Elastic constant C13, elastic constant C12 and mean nearest-neighbour distance of crystals that contain barium

The table lists elastic constant C13, elastic constant C12 and mean nearest-neighbour distance for 9 crystals that contain barium, all calculated at the PBEsol level with VASP 6.6.1.

```
crystal    structure  C13 (GPa)  C12 (GPa)  mean nearest-neighbour distance (Å)
BaAlPb         P-6m2       17.9       28.3                               3.0548
BaMg2Bi2       P-3m1       21.0       21.1                               3.0687
BaS3         P-42_1m       24.6       36.7                               2.3581
BaIF          P4/nmm       27.2       25.4                               2.9765
Ba3SeS2        P-3m1       32.9       24.8                               3.1894
BaSrW2O8         I-4       44.8       60.5                               1.9384
BaNbPO2       P4/mmm       46.0      129.0                               2.3226
BaTiS3          P3m1       48.2       63.8                               2.5615
Ba2ZrTiO6       P4mm       85.9      100.8                               2.1387
```

At 3.1894 Å, the mean nearest-neighbour distance of Ba3SeS2 is the largest in the set, while BaSrW2O8 sits at the bottom with 1.9384 Å. In general, the mean nearest-neighbour distance falls as the elastic constant C12 rises, with a few departures. Not every pair fits. BaNbPO2 has 129.0 GPa for the elastic constant C12 and BaSrW2O8 has 60.5 GPa, but the mean nearest-neighbour distance of BaNbPO2 (2.3226 Å) is larger than that of BaSrW2O8 (1.9384 Å).